Listed are 9 point defects in crystals that contain germanium with their maximum shift of a host atom and outward shift of the neighbours, as calculated in UPET 0.3.1 with PET-OMat-S.

```
crystal      crystal structure                                                       defect  max. shift of a host atom (Å)  mean outward shift of neighbours (Å)
CaRu2Ge2                I4/mmm                          Ca-on-Ru antisite, cell of 25 atoms                           0.24                                  0.24
Si6Ge7Sn                    R3            Sn-on-Si antisite (site 1 of 2), cell of 28 atoms                           0.18                                  0.18
ZnGeN2                    P3m1                                 Zn vacancy, cell of 35 atoms                           0.12                                  0.11
Mn3Fe3Ge2                 Amm2            Fe-on-Ge antisite (site 2 of 2), cell of 32 atoms                           0.06                                 -0.04
SiGe                        Cm            Si-on-Ge antisite (site 3 of 5), cell of 30 atoms                           0.04                                 -0.04
Ti3Co3SiGe2                P-6  Si-on-Ge antisite (next to 6 Co and 3 Ti), cell of 27 atoms                           0.06                                 -0.05
Ge2Sn                    P-6m2  Ge-on-Sn antisite (next to 3 Ge and 1 Sn), cell of 36 atoms                           0.13                                 -0.13
Si5Ge4Sn3                 P3m1            Ge-on-Sn antisite (site 3 of 3), cell of 36 atoms                           0.14                                 -0.14
Si2GeC                      Pm                    C vacancy (site 2 of 3), cell of 23 atoms                           1.24                                 -0.21
```

Sorting by outward shift of the neighbours gave no clear order in maximum shift of a host atom. In maximum shift of a host atom, the table spanned 0.04 Å (the Si-on-Ge antisite in SiGe) to 1.24 Å (the C vacancy in Si2GeC).